# Table of density and volume per atom for crystals of space group P-3m1

The table below lists the density and volume per atom of 12 crystals of space group P-3m1. All values were calculated with vdW-DF-C09 in SIESTA.

| crystal | density (g/cm³) | volume per atom (Å³) |
|---|---|---|
| ZrAlN2 | 5.78 | 10.504 |
| Sc2Ge2Se5 | 4.95 | 23.474 |
| Mg3Sb2 | 3.99 | 26.328 |
| Mg3As2 | 3.45 | 21.437 |
| YAl2Si2 | 3.32 | 19.898 |
| GeSnTe4 | 6.56 | 29.587 |
| Al3Pt2 | 9.63 | 16.239 |
| Mg3P2 | 2.28 | 19.662 |
| NiAg2PdSn4 | 8.60 | 20.644 |
| Ge5Se6S4 | 5.07 | 21.093 |
| In2O3 | 7.36 | 12.533 |
| Mg3Bi2 | 5.79 | 28.176 |

Among these crystals, GeSnTe4 reaches the largest volume per atom. The crystal with the smallest volume per atom is ZrAlN2. Within this set, knowing the volume per atom of a crystal says little about its density. The relation used throughout is simple. Density is the mean atomic mass divided by the volume per atom. The result in u/Å³ becomes g/cm³ when multiplied by 1.6605. The series Mg3P2 19.662 Å³, Mg3As2 21.437 Å³, Mg3Sb2 26.328 Å³, Mg3Bi2 28.176 Å³ replaces one element by its heavier homologues. Each replacement raises the volume per atom.